Using LDA as implemented in SIESTA, we computed the ionisation energy, electron affinity and band gap of 9 films with (11-20) faces, and the table shows them side by side. Before these calculations, the crystal structures were relaxed with PBEsol.

| crystal | crystal structure | film | ionisation energy (eV) | electron affinity (eV) | band gap (eV) |
|---|---|---|---|---|---|
| NaLi5P2(11-20) | P3m1 | 4.3 Å | 2.729 | 1.882 | 0.85 |
| Si3Sn(11-20) | P3m1 | 8.0 Å, H-capped | 4.842 | 3.322 | 1.52 |
| In3SbAs2(11-20) | P3m1 | 6.6 Å | 4.926 | 4.603 | 0.32 |
| Ge(11-20) | P6_3/mmc | 6.0 Å, H-capped | 5.021 | 3.027 | 1.99 |
| GaAlP2(11-20) | P3m1 | 7.7 Å | 5.693 | 4.004 | 1.69 |
| Zn2SeS(11-20) | R3m | 5.8 Å | 5.927 | 3.611 | 2.32 |
| MgZn2S3(11-20) | P3m1 | 5.8 Å | 6.049 | 3.223 | 2.83 |
| YAlO3(11-20) | R-3c | 7.9 Å | 6.731 | 2.753 | 3.98 |
| LiTaO3(11-20) | R3c | 10.3 Å | 7.101 | 3.795 | 3.31 |

Where the band gap is larger, the ionisation energy is usually higher too. One pair that goes against it is NaLi5P2(11-20) and In3SbAs2(11-20). Although NaLi5P2(11-20) has the larger band gap, 0.85 eV compared with 0.32 eV, its ionisation energy of 2.729 eV is lower than the 4.926 eV of In3SbAs2(11-20).